For 11 crystals of space group Pmm2, the minimum direct gaps given here were obtained from LDA (VWN) calculations carried out with FLEUR. The crystal structures used here had been relaxed beforehand with PBEsol. Unlike the other columns, the mean atomic mass is derived from the formula rather than calculated.

| crystal | minimum direct gap (eV) | mean atomic mass (u) |
|---|---|---|
| Si3GeC4 | 1.45 | 26 |
| Si3SnC4 | 1.26 | 31 |
| Si3PbC4 | 1.17 | 42 |
| Al4As3P | 1.32 | 45 |
| SrTi2PbO6 | 2.15 | 49 |
| Al4SbAs2P | 0.70 | 51 |
| ScAuSn2O6 | 1.05 | 58 |
| CaMgAsI | 1.24 | 67 |
| CaZnAsI | 1.48 | 77 |
| Al2In2Sb3As | 0.20 | 90 |
| CaHgAsI | 1.46 | 111 |

The minimum direct gap ranges from 0.20 eV for Al2In2Sb3As up to 2.15 eV for SrTi2PbO6. The mean atomic mass and the minimum direct gap show no clear relation to each other in this table. Among the 3 crystals that contain aluminium, the minimum direct gap averages 0.74 eV, whereas the others give a mean of 1.41 eV. Going down the group in the series Si3GeC4 1.45 eV, Si3SnC4 1.26 eV, Si3PbC4 1.17 eV, the minimum direct gap falls at each step.